# Computed maximum zone-centre phonon frequency without LO shift and lattice parameter c across crystals of space group P4_2/nmc

Here we look at 6 crystals of space group P4_2/nmc. Their maximum zone-centre phonon frequency without LO shift and lattice parameter c were calculated in the unnamed plane-wave code with r2SCAN, and the table below shows the results. Unlike the other columns, the mean atomic mass was not calculated but simply follows from the formula of each crystal.

```
crystal,"max. phonon at Γ, no LO shift (cm⁻¹)",c (Å),mean atomic mass (u)
HfO2,675.59,5.20,70
TiO2,671.26,5.21,27
ZrO2,647.10,5.23,41
SnO2,735.95,5.43,50
ZrS2,379.33,6.42,52
ZrSe2,237.18,6.74,83
```

As a rule, though not without exceptions, the crystals whose lattice parameter c is larger are those whose maximum zone-centre phonon frequency without LO shift is lower. Contrary to this tendency, SnO2 has a larger lattice parameter c than TiO2 (5.43 Å against 5.21 Å), while its maximum zone-centre phonon frequency without LO shift is higher (735.95 cm⁻¹ against 671.26 cm⁻¹). A mean maximum zone-centre phonon frequency without LO shift of 421.20 cm⁻¹ is found for the 3 crystals that contain zirconium, against 694.27 cm⁻¹ for all the others. The maximum zone-centre phonon frequency without LO shift is highest for SnO2, at 735.95 cm⁻¹, and lowest for ZrSe2, at 237.18 cm⁻¹. Going down the group in ZrO2 647.10 cm⁻¹, ZrS2 379.33 cm⁻¹, ZrSe2 237.18 cm⁻¹, the maximum zone-centre phonon frequency without LO shift decreases from one member to the next.